Let's start with the table. It holds the elastic constant C44, elastic constant C13 and Young's modulus of 15 crystals that contain barium, all computed with MACE-MPA-0 in MACE.

```
crystal      structure  C44 (GPa)  C13 (GPa)  Young's modulus (GPa)
BaHf2SnO6       P4/mmm      57.00      95.30                 201.00
Ba3Zr2PbO9       P-3m1      76.04      87.96                 182.54
BaPt4Si4          I4/m      50.01      91.50                 152.97
BaGeSO2         P4/mmm      44.37      45.38                 136.81
BaTiAl2O6          R-3      17.28      38.81                 113.97
BaSrRuO4          I4mm      38.99      77.89                 107.48
Ba2ZrHfN4         P4mm      36.51      74.65                 100.31
BaCo2SbAsO8         R3      23.89      32.82                  70.59
BaCaZn2Ge2       P-6m2      22.90      28.00                  64.31
Ba3GaO5         I4/mcm      17.41      46.93                  55.43
BaIrGe          P4/nmm       6.04      10.09                  41.05
Ba3CaRu2S9       P-3m1      16.38      52.53                  39.59
BaHfS2             R3m       9.45      40.56                  20.31
Ba2Mg           I4/mcm       4.90       7.51                  11.19
Ba3P          P6_3/mcm       1.31       2.38                   8.33
```

- The Young's modulus and the elastic constant C44 mostly go up together here. Where the Young's modulus is higher, the elastic constant C44 is usually higher too.
- One pair that breaks the pattern is BaTiAl2O6 and BaCo2SbAsO8. The Young's modulus of BaTiAl2O6 is 113.97 GPa and that of BaCo2SbAsO8 is 70.59 GPa, yet the elastic constant C44 of BaTiAl2O6, 17.28 GPa, is lower than the 23.89 GPa of BaCo2SbAsO8.
- Of all the crystals here, BaHf2SnO6 has the highest Young's modulus, at 201.00 GPa, and Ba3P has the lowest, at 8.33 GPa.

It is worth remembering that some of these crystals exist only on paper, and calculations of this kind do not show which of them can be made.